**Calculated volume per atom and density for crystals of space group Cmmm**

We calculated the volume per atom and density of 12 crystals of space group Cmmm with r2SCAN, using VASP 6.6.1. The table shows the results.

| crystal | volume per atom (Å³) | density (g/cm³) |
|---|---|---|
| Mg3ZnSe4 | 20.02 | 4.7 |
| TaAlCo | 14.06 | 10.5 |
| Al3Ni | 13.80 | 4.2 |
| Al2Co | 12.46 | 5.0 |
| Al8Ni5Cu2Ir | 12.26 | 7.0 |
| TiSnO4 | 11.31 | 5.6 |
| Ir2RuWO8 | 10.92 | 10.1 |
| TiNb5N6 | 10.55 | 7.8 |
| Hf3NbO8 | 10.55 | 9.9 |
| TaNbAl2O8 | 10.32 | 6.1 |
| Ti2CN | 9.83 | 5.1 |
| VCoO4 | 9.08 | 5.3 |

The largest volume per atom belongs to Mg3ZnSe4, at 20.02 Å³, while VCoO4 has the smallest, at 9.08 Å³. No clear connection between the density and the volume per atom can be seen in this table. Mean atomic mass in u divided by volume per atom in Å³ gives the density in u/Å³. Multiplying by 1.6605 converts it to g/cm³. Grouping the crystals shows that the 5 which contain oxygen reach a mean volume per atom of 10.44 Å³, against 13.28 Å³ for the others.